For 12 crystals that contain tin, the maximum zone-centre phonon frequency without LO shift, mean nearest-neighbour distance and minimum optical phonon frequency were calculated with PBEsol using VASP. The results are tabulated below.

```
crystal     structure  max. phonon at Γ, no LO shift (cm⁻¹)  mean nearest-neighbour distance (Å)  min. optical phonon at Γ (cm⁻¹)
SnCN2            R-3m                               1897.24                               1.5663                             11.4
CaHfSnPbO6      F-43m                                852.24                               2.1999                           −205.1
Ca2TiSnO6      P4/mmm                                844.54                               2.0957                           −214.2
GeSnO4           Pmmm                                830.03                               1.9528                             89.8
SnSiO3            R-3                                775.38                               1.8545                            119.0
SiSnC2          P-4m2                                705.97                               1.9818                            230.2
Sr2SnPbO6        I4/m                                681.01                               2.1752                           −109.2
Mg2GeSnO6          R3                                649.87                               1.9551                            169.0
MgSnO2           R-3m                                472.36                               2.2464                            −77.3
Cs2SnCl6        Fm-3m                                292.38                               2.7199                             46.3
CaCu2SnSe4      I-42m                                230.37                               2.4924                             33.9
Ta6GeSn          Pm-3                                197.62                               2.6508                            −46.7
```

At the top of the range for mean nearest-neighbour distance stood Cs2SnCl6 with 2.7199 Å, and at the bottom stood SnCN2 with 1.5663 Å. A higher maximum zone-centre phonon frequency without LO shift tended to go with a smaller mean nearest-neighbour distance in this table. One case ran the other way: CaHfSnPbO6, with the higher maximum zone-centre phonon frequency without LO shift (852.24 cm⁻¹ against 649.87 cm⁻¹ for Mg2GeSnO6), had a mean nearest-neighbour distance of 2.1999 Å, larger than the 1.9551 Å of Mg2GeSnO6. Ca2TiSnO6 and SnSiO3 also went against the trend. Ca2TiSnO6 had the higher maximum zone-centre phonon frequency without LO shift of the two (844.54 cm⁻¹ against 775.38 cm⁻¹), but its mean nearest-neighbour distance was larger, at 2.0957 Å against 1.8545 Å for SnSiO3.

Where the table gave a negative phonon frequency, that frequency was imaginary, and the structure was therefore not stable in this form.